Below you will find 9 silicon-doped crystals that contain sulfur, each with its distance to the site's neighbours and gap between filled and empty levels as calculated in the unnamed plane-wave code with r2SCAN+D3(BJ).

```
crystal   crystal structure                      defect  mean distance to neighbours (Å)  gap between filled and empty levels (eV)
Ga4Te3S                  Cm  Si-doped, cell of 32 atoms                            2.529                                     0.000
As2S3                  C2/m  Si-doped, cell of 30 atoms                            2.327                                     0.000
BaLaAlS4             P2_1/m  Si-doped, cell of 28 atoms                            2.118                                     0.000
Y2CS                   R-3m  Si-doped, cell of 28 atoms                            2.727                                     0.000
PtS2              CdI2 type  Si-doped, cell of 27 atoms                            2.363                                     0.021
Bi2Te2S                R-3m  Si-doped, cell of 35 atoms                            2.972                                     0.226
HfS3                 P2_1/m  Si-doped, cell of 32 atoms                            2.776                                     0.393
Sb2S3                  Pnma  Si-doped, cell of 40 atoms                            2.158                                     0.941
GeS2               P4_2/nmc  Si-doped, cell of 24 atoms                            2.152                                     1.563
```

In this table the gap between filled and empty levels and the distance to the site's neighbours show no clear relation to each other.